## Point defects in crystals that contain zinc: calculated maximum atomic spin moment and change in volume per atom

For 10 point defects in crystals that contain zinc, the maximum atomic spin moment and change in volume per atom were calculated with PBEsol using VASP, and the results are given below.

| crystal | crystal structure | defect | max. spin moment of an atom (μB) | change in volume (%) |
|---|---|---|---|---|
| Mg2Zn3O5 | R3m | 11.1% Mn | 4.265 | 0.54 |
| TiZnPd2 | P4/mmm | 25% Mn | 3.855 | -0.95 |
| MnZn | CsCl type | 25% Ga | 2.584 | -0.82 |
| ZnS | P6_3mc | Rh-doped, cell of 36 atoms | 1.572 | 0.12 |
| Zn2Co3 | P3m1 | 5.56% Al | 1.526 | 0.85 |
| ZnNi2O4 | I4_1/a | In-doped, cell of 28 atoms | 0.902 | 2.91 |
| MgZn3O4 | Pm | Cu-doped, cell of 32 atoms | 0.558 | -0.21 |
| ZnSnO3 | R3c | Ag-doped, cell of 40 atoms | 0.398 | 1.34 |
| Mg6ZnCdO8 | P4/mmm | As-doped, cell of 32 atoms | 0.259 | 15.83 |
| ZnO | wurtzite | P-doped, cell of 36 atoms | 0.224 | 3.11 |

Most crystals with a larger change in volume per atom show a smaller maximum atomic spin moment, although the pattern is not strict. The tendency does not hold for Mg2Zn3O5 with 11.1% Mn and MnZn with 25% Ga. With 0.54 % against -0.82 %, Mg2Zn3O5 with 11.1% Mn leads in change in volume per atom, while its maximum atomic spin moment of 4.265 μB is larger than the 2.584 μB of MnZn with 25% Ga. A further exception is Zn2Co3 with 5.56% Al, which has a larger change in volume per atom than Cu-doped MgZn3O4 (0.85 % against -0.21 %) but a larger maximum atomic spin moment (1.526 μB against 0.558 μB). The largest change in volume per atom in the table belongs to As-doped Mg6ZnCdO8 (15.83 %), the smallest to TiZnPd2 with 25% Mn (-0.95 %). For the 3 crystals that contain magnesium, the mean change in volume per atom comes to 5.39 %. The remaining crystals average 0.94 %.